# Results for crystals of space group P4/nmm: densities of states near the Fermi level

Listed are 15 crystals of space group P4/nmm with their densities of states near the Fermi level, as calculated in FLEUR with PBEsol. The mean atomic mass was derived from the formula alone.

```
crystal  mean atomic mass (u)  DOS within 0.2 eV of the Fermi level (states/eV per atom)
BaMgSi                   63.2                                                       0.13
CaMnBi2                 128.2                                                       0.34
TiAl                     37.4                                                       0.94
SrMgSi                   46.7                                                       0.11
MnCdBi2                 146.3                                                       0.65
MgMnGe                   50.6                                                       0.55
YMnSi                    57.3                                                       0.80
CaMgSi                   30.8                                                       0.12
HfGeS                    94.4                                                       0.15
FeRu                     78.5                                                       1.06
ZrCuSn2                  98.0                                                       0.49
ZrAuPb2                 175.6                                                       0.58
MnInGe                   80.8                                                       0.59
LaCuPO                   62.4                                                       0.39
NiPd                     82.6                                                       1.38
```

The data gave no sign of a clear link between density of states near the Fermi level and mean atomic mass. Going down the group in CaMgSi 0.12 states/eV per atom, SrMgSi 0.11 states/eV per atom, BaMgSi 0.13 states/eV per atom, the density of states near the Fermi level followed no single direction. Crystals that contain magnesium, 4 in all, averaged 0.23 states/eV per atom in density of states near the Fermi level, against 0.67 states/eV per atom for the remaining ones.